**Calculated density of states near the Fermi level and surface energy of films that contain ruthenium**

The table lists the density of states near the Fermi level and surface energy of 8 films that contain ruthenium, as calculated with PBEsol in the unnamed plane-wave code.

| crystal | crystal structure | film | DOS within 0.2 eV of the Fermi level (states/eV per atom) | surface energy (J/m²) |
|---|---|---|---|---|
| CoRu(001) | Cmcm | 5.9 Å | 1.2 | 3.04 |
| RuMo(11-20) | WC type | 6.8 Å | 1.2 | 3.04 |
| Ta2RuW(110) | P4/mmm | 4.5 Å | 1.1 | 2.94 |
| CoRu3Mo3(11-20) | R3m | 6.7 Å | 1.2 | 2.84 |
| TiRu2Si(110) | Heusler | 18.9 Å | 0.3 | 2.76 |
| Ta2CoRu(110) | P4/mmm | 8.5 Å | 0.9 | 2.41 |
| Al3NiRu(110) | I4mm | 4.3 Å | 0.6 | 1.85 |
| FeRu2Pb(110) | Heusler | 11.0 Å | 1.0 | 1.66 |

In general, the surface energy is higher where the density of states near the Fermi level is higher. An exception is found for FeRu2Pb(110) and TiRu2Si(110): the density of states near the Fermi level of FeRu2Pb(110) is higher (1.0 states/eV per atom against 0.3 states/eV per atom), yet its surface energy is lower (1.66 J/m² against 2.76 J/m²).